The calculations used BLYP in VASP 6.6.1 and cover 6 films with (110) faces. For each, the table gives the electron affinity, ionisation energy and minimum direct gap. Before these calculations, the structures were relaxed with PBE, which is a different method.

| crystal | crystal structure | film | electron affinity (eV) | ionisation energy (eV) | minimum direct gap (eV) |
|---|---|---|---|---|---|
| YScN2(110) | P4/mmm | 11.8 Å | 2.8 | 2.99 | 0.19 |
| ScBN2(110) | C2/m | 7.8 Å | 2.3 | 4.14 | 1.88 |
| InSb(110) | zinc blende | 4.7 Å | 3.6 | 4.54 | 1.28 |
| AlAs(110) | zinc blende | 12.2 Å | 3.9 | 5.12 | 1.78 |
| HfPtSe2S2(110) | Imm2 | 10.6 Å | 5.1 | 5.37 | 0.33 |
| In2Ge2O7(110) | C2/m | 15.9 Å | 5.8 | 7.26 | 1.63 |

The electron affinity does not follow the minimum direct gap in any clear way here. The minimum direct gap is largest for ScBN2(110) and smallest for YScN2(110).